Crystals that contain silicon: formation energy, density and volume per atom

This table covers formation energy, density and volume per atom for 8 crystals that contain silicon. The numbers come from calculations. They were run in Quantum ESPRESSO 7.5 with PBEsol. The atomic mass values are not results of the calculations. They follow from the composition in the formula.

| crystal | formation energy (eV/atom) | density (g/cm³) | volume per atom (Å³) | mean atomic mass (u) |
|---|---|---|---|---|
| SiC (P6_3mc) | -0.2788 | 3.2 | 10.33 | 20.05 |
| Si5GeC4 (R3m) | -0.0237 | 3.6 | 11.95 | 26.11 |
| SiSn (Pnnm) | 0.1161 | 4.6 | 26.64 | 73.40 |
| SiGe2C (P-4m2) | 0.4925 | 4.7 | 16.27 | 46.34 |
| SiGe2Sn (P-4m2) | 0.0675 | 4.9 | 24.61 | 73.01 |
| CoSi (P6_3/mmc) | 0.0848 | 5.0 | 14.38 | 43.51 |
| AgSi3 (P-6m2) | 0.3625 | 5.3 | 15.10 | 48.03 |
| NbV4Si3 (I4/mcm) | -0.5674 | 5.9 | 13.37 | 47.62 |

Among these crystals, SiGe2C has the highest formation energy. NbV4Si3 has the lowest one. Compare the volume per atom with the formation energy. Crystals with a larger volume per atom mostly have a higher formation energy too. This is a tendency, not a rule. SiSn and SiGe2C break this trend. SiSn has the larger volume per atom of the two, 26.64 Å³ against 16.27 Å³. Yet its formation energy is lower: 0.1161 eV/atom against 0.4925 eV/atom.